# Calculated surface energy and mean nearest-neighbour distance across films with (010) faces

Calculations with SevenNet-l3i5 in SevenNet supply the surface energy and mean nearest-neighbour distance of the 7 films with (010) faces gathered in the following table.

<table>
<tr><th>crystal</th><th>crystal structure</th><th>film</th><th>surface energy (J/m²)</th><th>mean nearest-neighbour distance (Å)</th></tr>
<tr><td>Au3Pt(010)</td><td>C2/m</td><td>7.1 Å</td><td>1.22</td><td>2.7453</td></tr>
<tr><td>TaMo4(010)</td><td>Fmmm</td><td>9.1 Å</td><td>2.42</td><td>2.6830</td></tr>
<tr><td>Mg2SnS3(010)</td><td>Immm</td><td>13.7 Å</td><td>0.15</td><td>2.6259</td></tr>
<tr><td>FeSe2(010)</td><td>Pnnm</td><td>14.5 Å</td><td>0.87</td><td>2.3434</td></tr>
<tr><td>CoNiSiGe(010)</td><td>P2_1/m</td><td>4.9 Å</td><td>1.37</td><td>2.2388</td></tr>
<tr><td>Hf2TiC3(010)</td><td>Immm</td><td>9.0 Å</td><td>1.89</td><td>2.2019</td></tr>
<tr><td>Na2ZnGeO4(010)</td><td>C2/m</td><td>7.6 Å</td><td>0.78</td><td>1.9959</td></tr>
</table>

Of the crystals listed, TaMo4(010) has the highest surface energy, 2.42 J/m², and Mg2SnS3(010) the lowest, 0.15 J/m². Judging from this table, the mean nearest-neighbour distance says little about the surface energy.